# Crystals of space group P6_3mc: elastic constant C12 and volume per atom

This page gathers elastic constant C12 and volume per atom for 7 crystals of space group P6_3mc. None of these numbers are measured. They come from MACE-MPA-0+D3(BJ) calculations run in MACE.

| crystal | C12 (GPa) | volume per atom (Å³) |
|---|---|---|
| GaInSeS | 28.34 | 26.08 |
| MoTeSe | 32.76 | 22.37 |
| MgZnSe2 | 46.43 | 24.49 |
| YGaCO | 89.92 | 13.40 |
| YInCO | 95.17 | 16.10 |
| YAlCO | 98.75 | 13.33 |
| TiSiC2 | 189.54 | 11.54 |

If you compare pairs of crystals, the one with the larger volume per atom mostly has the lower elastic constant C12. An example that breaks the pattern: MgZnSe2 (volume per atom 24.49 Å³, elastic constant C12 46.43 GPa) and MoTeSe (volume per atom 22.37 Å³, elastic constant C12 32.76 GPa). Although the volume per atom of MgZnSe2 is larger, its elastic constant C12 is higher. In the series YAlCO 13.33 Å³, YGaCO 13.40 Å³, YInCO 16.10 Å³, only one element changes, moving down a group, and the volume per atom increases every time. The volume per atom ranges from 11.54 Å³ for TiSiC2 up to 26.08 Å³ for GaInSeS. Taking only the 3 crystals that contain selenium, the mean volume per atom comes to 24.31 Å³. The rest of the table gives 13.59 Å³.